# A survey of crystals that contain arsenic by calculated volume per atom, static permittivity and density

The table below collects the calculated volume per atom, static permittivity and density of 14 crystals that contain arsenic, obtained with r2SCAN in the unnamed code. The mean atomic mass is given by the chemical formula alone and was not calculated.

| crystal | structure | mean atomic mass (u) | volume per atom (Å³) | static relative permittivity | density (g/cm³) |
|---|---|---|---|---|---|
| Cs2Ca2SbAs | P4mm | 90.44 | 40.362 | 10.9 | 3.721 |
| SrCa2As2 | P-3m1 | 63.52 | 30.604 | 13.1 | 3.447 |
| Ga3AsP2 | P3m1 | 57.67 | 21.054 | 12.0 | 4.549 |
| Al2Ga4As3P3 | C2 | 54.21 | 21.530 | 11.5 | 4.181 |
| Ba3As2O8 | R-3m | 53.06 | 15.809 | 18.5 | 5.574 |
| Al2InAsP2 | Imm2 | 50.94 | 22.921 | 10.8 | 3.691 |
| Al4GaAs4P | R3m | 50.83 | 22.370 | 10.6 | 3.773 |
| CaGaAsO | P6_3mc | 50.18 | 18.861 | 13.1 | 4.418 |
| ZrAs2S6 | P4_2/m | 48.16 | 27.823 | 11.4 | 2.874 |
| LaAsO4 | I4_1/amd | 46.30 | 14.982 | 10.5 | 5.132 |
| Al2Ga2AsP3 | Cm | 45.16 | 20.992 | 10.8 | 3.572 |
| Al2GaAsP2 | Imm2 | 43.43 | 21.228 | 10.5 | 3.397 |
| BAs | wurtzite | 42.87 | 13.673 | 9.2 | 5.206 |
| Al4AsP3 | Amm2 | 34.47 | 21.111 | 9.7 | 2.711 |

Crystals with a higher mean atomic mass mostly have a higher static permittivity as well. For Cs2Ca2SbAs, the mean atomic mass of 90.44 u exceeds the 50.18 u of CaGaAsO, yet its static permittivity is lower, 10.9 against 13.1, contrary to the trend. Of the crystals listed, Ba3As2O8 has the highest static permittivity, 18.5, and BAs the lowest, 9.2. The 3 crystals that contain oxygen have a mean static permittivity of 14.0, the others one of 11.0.